**Calculated values: maximum zone-centre phonon frequency without LO shift, mean nearest-neighbour distance and minimum optical phonon frequency of crystals of space group C2/c that contain oxygen**

Listed here are 9 crystals of space group C2/c that contain oxygen together with their maximum zone-centre phonon frequency without LO shift, mean nearest-neighbour distance and minimum optical phonon frequency. All values were obtained from PBE calculations carried out in VASP 6.6.1.

| crystal | max. phonon at Γ, no LO shift (cm⁻¹) | mean nearest-neighbour distance (Å) | min. optical phonon at Γ (cm⁻¹) |
|---|---|---|---|
| MgSiO3 | 1033.5 | 1.71 | 116.79 |
| Na4B2O5 | 1330.7 | 1.74 | 78.34 |
| MgTiO3 | 850.9 | 1.85 | 75.57 |
| SiO2 | 1219.7 | 1.62 | 60.73 |
| NaMgBO3 | 1219.3 | 1.70 | 55.77 |
| RbBiO2 | 522.6 | 2.30 | 55.48 |
| CsBiO2 | 533.6 | 2.33 | 41.22 |
| Ag2CO3 | 1440.1 | 1.56 | -80.48 |
| Li2PbO2 | 744.0 | 1.91 | -235.20 |

In most cases, a crystal with a higher maximum zone-centre phonon frequency without LO shift than another has the smaller mean nearest-neighbour distance of the two. Compared with NaMgBO3, Na4B2O5 has a higher maximum zone-centre phonon frequency without LO shift (1330.7 cm⁻¹ versus 1219.3 cm⁻¹) but a larger mean nearest-neighbour distance (1.74 Å versus 1.70 Å), contrary to the general pattern. Among these crystals, Ag2CO3 shows the highest maximum zone-centre phonon frequency without LO shift (1440.1 cm⁻¹), while RbBiO2 shows the lowest (522.6 cm⁻¹). The phonon table reports imaginary frequencies as negative values, and any such value indicates that the structure is not stable in this form.